The following table summarises mean nearest-neighbour distance and formation energy for 7 crystals that contain indium. The values were computed in UPET at the PET-OMAD-S level.

| crystal | structure | mean nearest-neighbour distance (Å) | formation energy (eV/atom) |
|---|---|---|---|
| Al2In3Sb3N2 | Imm2 | 2.4005 | −0.009 |
| MgIn3 | Cu3Au type | 3.2306 | −0.064 |
| Sr3Al6In2CdSb3 | P31m | 2.8025 | −0.184 |
| Al3Ga6In2SbP12 | C2 | 2.3850 | −0.302 |
| In6S7 | P2_1/m | 2.6013 | −0.553 |
| Al2GaInN4 | Pmm2 | 1.9393 | −0.674 |
| Al3InN4 | P3m1 | 1.9159 | −1.042 |

The mean nearest-neighbour distance and the formation energy tend to rise together, with a larger mean nearest-neighbour distance usually accompanied by a higher formation energy. An exception is seen for Sr3Al6In2CdSb3 and Al2In3Sb3N2: Sr3Al6In2CdSb3 has the larger mean nearest-neighbour distance of the two (2.8025 Å against 2.4005 Å), yet its formation energy is lower (−0.184 eV/atom against −0.009 eV/atom). At the ends of the range of the mean nearest-neighbour distance stand MgIn3 (3.2306 Å) and Al3InN4 (1.9159 Å).